The table lists the mean nearest-neighbour distance, ionisation energy and in-plane Young's modulus of 11 single layers. We calculate all values with PBEsol in GPAW 26.7.0.

| crystal | mean nearest-neighbour distance (Å) | ionisation energy (eV) | in-plane Young's modulus (N/m) |
|---|---|---|---|
| BiCl3 | 2.7203 | 7.68 | 6.50 |
| W2MoS6 | 2.3968 | 5.82 | 142.85 |
| BaSb2Te4 | 3.1066 | 5.35 | 60.50 |
| Mo2SeS3 | 2.4095 | 5.77 | 127.98 |
| HfSnS4 | 2.5398 | 6.52 | 64.44 |
| Si7C | 2.0165 | 4.76 | 84.09 |
| SbAsTe2Se | 2.8321 | 4.88 | 59.44 |
| TiS3 | 2.2511 | 5.40 | 91.70 |
| SnO2 | 2.0956 | 8.41 | 125.83 |
| W2SeS3 | 2.4176 | 5.56 | 142.48 |
| FeCl3 | 2.3747 | 7.00 | 22.95 |

No systematic connection between mean nearest-neighbour distance and ionisation energy appears in these data. Of all entries, SnO2 shows the highest ionisation energy, at 8.41 eV, while Si7C shows the lowest ionisation energy, at 4.76 eV.